Volume per atom and elastic constant C33 of crystals of space group R3

The table lists volume per atom and elastic constant C33 for 10 crystals of space group R3, calculated with PET-OMat-S in UPET 0.3.1.

```
crystal     volume per atom (Å³)  C33 (GPa)
Ca2VBO6                     12.0      150.0
Al5Cu5Ru2                   13.5      255.7
MgTiIn2S6                   21.2      104.4
Ni4Si3Ge                    11.9      202.0
Ir3RuSn4                    17.8      226.8
Co4SiGe3                    12.1      294.7
Mn3SO6                      10.5      167.5
Pd4SiGe3                    15.8      179.1
AlFeBiAsO6                  12.7      116.0
HfMnNi2O6                   10.7      218.1
```

Sorting by the volume per atom leaves the elastic constant C33 without a clear pattern.